Here we collect 9 crystals that contain selenium. For each one the table gives the effective hole mass, mean nearest-neighbour distance and effective electron mass, calculated with PBE+D3(BJ) using GPAW.

| crystal | hole mass (mₑ) | mean nearest-neighbour distance (Å) | electron mass (mₑ) |
|---|---|---|---|
| GaInSe2 (P6_3mc) | 0.14 | 2.5694 | 0.082 |
| As2Se3 (C2/m) | 0.26 | 2.5367 | 0.211 |
| Ga3Te2Se (Cm) | 0.30 | 2.5248 | 0.212 |
| AlGaIn2Se2S2 (Pm) | 0.30 | 2.4755 | 0.155 |
| ZrHf2Se2S4 (P3m1) | 0.30 | 2.5736 | 0.511 |
| Ga3SeS2 (C2/m) | 0.33 | 2.3803 | 0.165 |
| Mg4TeSe2S (I-42m) | 0.63 | 2.5159 | 0.213 |
| WSeS (P3m1) | 0.83 | 2.4615 | 0.531 |
| W3MoSeS7 (P3m1) | 0.85 | 2.4163 | 0.589 |

The largest mean nearest-neighbour distance in the table belongs to ZrHf2Se2S4 (2.5736 Å). The smallest mean nearest-neighbour distance belongs to Ga3SeS2 (2.3803 Å). On the whole, a larger mean nearest-neighbour distance goes with a smaller effective hole mass in this table. Expect some exceptions.

Compare ZrHf2Se2S4 with As2Se3: ZrHf2Se2S4 has a larger mean nearest-neighbour distance (2.5736 Å versus 2.5367 Å), and still its effective hole mass of 0.30 mₑ is larger than the 0.26 mₑ of As2Se3. We see the same kind of exception with WSeS and Ga3SeS2. With 2.4615 Å, WSeS has a larger mean nearest-neighbour distance than Ga3SeS2 at 2.3803 Å, but WSeS has an effective hole mass of 0.83 mₑ, which is larger than the 0.33 mₑ found for Ga3SeS2.